**Calculated mean nearest-neighbour distance and density of crystals of space group C2/m**

This section treats 7 crystals of space group C2/m. The table gives their mean nearest-neighbour distance and density, each computed with r2SCAN in the unnamed code.

| crystal | mean nearest-neighbour distance (Å) | density (g/cm³) |
|---|---|---|
| ZrHfTi4N6 | 2.1556 | 7.3 |
| Nb4V2C3 | 2.1195 | 7.2 |
| Sr2NiTeO6 | 2.0320 | 5.2 |
| Co3PdSi8 | 2.2996 | 5.3 |
| TaW7 | 2.7454 | 18.9 |
| CaC2 | 1.6876 | 2.2 |
| Li2GaInO4 | 2.0387 | 5.5 |

Crystals with a larger mean nearest-neighbour distance mostly have a higher density as well. One exception concerns Co3PdSi8 and Nb4V2C3: Co3PdSi8 has the larger mean nearest-neighbour distance, 2.2996 Å compared with 2.1195 Å, but its density, 5.3 g/cm³, is lower than the 7.2 g/cm³ of Nb4V2C3. For the density, TaW7 marks the upper end of the table at 18.9 g/cm³, and CaC2 marks the lower end at 2.2 g/cm³.